Table of films that contain nitrogen with work function and surface energy

I computed work function and surface energy for 9 films that contain nitrogen with PBEsol, using GPAW 26.7.0. The results are in the table.

```
crystal	crystal structure	film	work function (eV)	surface energy (J/m²)
Zr2HfN3(110)	I4/mmm	9.1 Å	2.2	1.703
HfTiN2(010)	Pmmn	8.8 Å	2.5	1.610
ZrN(001)	rock salt	4.6 Å	2.6	1.668
HfTiNbN3(110)	I4mm	8.7 Å	2.7	1.494
Hf3C2N(100)	C2/m	13.7 Å	3.0	1.771
Ti4CN3(010)	C2/m	4.5 Å	3.6	3.373
Ti2TaWN2(110)	P4mm	4.3 Å	3.9	1.751
MoN(11-20)	WC type	8.5 Å	4.4	2.255
Mg2SiSnN4(100)	I-4	7.1 Å	5.4	2.986
```

Ti4CN3(010) has the highest surface energy in the table, 3.373 J/m². HfTiNbN3(110) has the lowest, 1.494 J/m². A larger work function tends to go with a higher surface energy, though not in every case. One exception: HfTiNbN3(110) has a larger work function than Zr2HfN3(110), 2.7 eV against 2.2 eV, but its surface energy is lower, 1.494 J/m² against 1.703 J/m². I also find MoN(11-20) and Ti4CN3(010) out of line. With 4.4 eV for MoN(11-20) and 3.6 eV for Ti4CN3(010), MoN(11-20) has the larger work function. Its surface energy, 2.255 J/m², is still lower than that of Ti4CN3(010), 3.373 J/m². I split the table: 4 crystals contain hafnium, with a mean surface energy of 1.645 J/m². The rest have a mean of 2.407 J/m².